# Results for crystals of space group F-43m that contain oxygen: net spin moment per atom and lattice parameter a

For 7 crystals of space group F-43m that contain oxygen, we calculated the net spin moment per atom and lattice parameter a with PBEsol, using VASP. The results are collected in the following table.

| crystal | net moment per atom (μB) | a (Å) |
|---|---|---|
| AlGaOs4O8 | 0.186 | 8.511 |
| Co5CuO8 | 0.271 | 7.991 |
| CaFePbBiO6 | 0.289 | 8.081 |
| SrFeSnBiO6 | 0.293 | 8.105 |
| TaFeSnPbO6 | 0.493 | 7.956 |
| KEuHfNbO6 | 0.694 | 8.073 |
| ZnCr4CoO8 | 1.071 | 8.302 |

If you sort the crystals by lattice parameter a, the net spin moment per atom does not rise or fall in any clear pattern. The largest lattice parameter a in the table belongs to AlGaOs4O8, with 8.511 Å, and the smallest to TaFeSnPbO6, with 7.956 Å.

Splitting the table helps here: the 3 crystals that contain iron have an average lattice parameter a of 8.047 Å, the other crystals one of 8.219 Å. The lattice parameter a is almost equal for CaFePbBiO6 (8.081 Å) and KEuHfNbO6 (8.073 Å). Their net spin moment per atom differs clearly, with 0.289 μB against 0.694 μB. A calculation of this kind doesn't tell us whether a crystal can be made. Some of the crystals listed here exist only on paper.